The calculated Fermi velocities of a set of crystals of space group P3m1

Using PBE in GPAW, we calculated the Fermi velocities of 8 crystals of space group P3m1, and the results are collected in the table below. The structures used here come from an earlier relaxation with PBEsol, a different method from the one used for the values. The mean atomic mass needs no calculation of this kind, as it follows from the formula alone.

| crystal | mean Fermi velocity (×10⁵ m/s) | mean atomic mass (u) |
|---|---|---|
| HfMoN | 5.7 | 96.15 |
| Mn2PBr | 2.2 | 55.19 |
| Mn2PI | 2.3 | 66.94 |
| Co2IN | 1.9 | 64.69 |
| BeGeSb2 | 4.9 | 81.29 |
| AlAuSe2 | 2.6 | 95.47 |
| Mn2PCl | 1.5 | 44.08 |
| TiMoGe | 2.7 | 72.15 |

HfMoN has the highest Fermi velocity in the table, 5.7 ×10⁵ m/s, and Mn2PCl the lowest Fermi velocity, 1.5 ×10⁵ m/s. As a loose trend, the mean atomic mass is higher in those crystals whose Fermi velocity is higher. The comparison of Mn2PBr with Co2IN goes against the trend. With 2.2 ×10⁵ m/s to 1.9 ×10⁵ m/s, Mn2PBr has the higher Fermi velocity, but with 55.19 u to 64.69 u, its mean atomic mass is the lower of the two. A mean Fermi velocity of 2.0 ×10⁵ m/s for the 3 crystals that contain phosphorus compares with 3.6 ×10⁵ m/s for all the others.